### Computed elastic constant C44, volume per atom and density: crystals that contain indium

In the table, 11 crystals that contain indium are given with their elastic constant C44, volume per atom and density, which were obtained from vdW-DF-C09 calculations in SIESTA 5.4.2. No calculation is needed for the mean atomic mass, which is given by the formula.

| crystal | C44 (GPa) | volume per atom (Å³) | density (g/cm³) | mean atomic mass (u) |
|---|---|---|---|---|
| InBN2 (P3m1) | 53.4 | 10.586 | 6.02 | 38 |
| ScAlIn2O6 (R3) | 71.7 | 11.494 | 5.74 | 40 |
| In2O3 (P-3m1) | 69.9 | 12.533 | 7.36 | 56 |
| In2PN (P-4m2) | 40.1 | 20.582 | 5.54 | 69 |
| InBSbP (R3m) | 35.1 | 22.118 | 5.22 | 70 |
| InP (wurtzite) | 24.2 | 26.041 | 4.65 | 73 |
| InCu2Ag (F-43m) | 58.6 | 15.180 | 9.57 | 87 |
| Ga2InSbAs2 (P3m1) | 23.8 | 27.266 | 5.34 | 88 |
| In2SbN (P-4m2) | 10.2 | 24.339 | 6.23 | 91 |
| InAg (CsCl type) | 8.8 | 20.371 | 9.08 | 111 |
| In2Te5 (I4/m) | 7.1 | 33.598 | 6.13 | 124 |

Crystals with a higher elastic constant C44 tend to have a lower mean atomic mass. In2O3 and InBN2 go against this. Although the elastic constant C44 of In2O3 (69.9 GPa) is higher than that of InBN2 (53.4 GPa), a higher mean atomic mass is obtained for In2O3: 56 u against 38 u.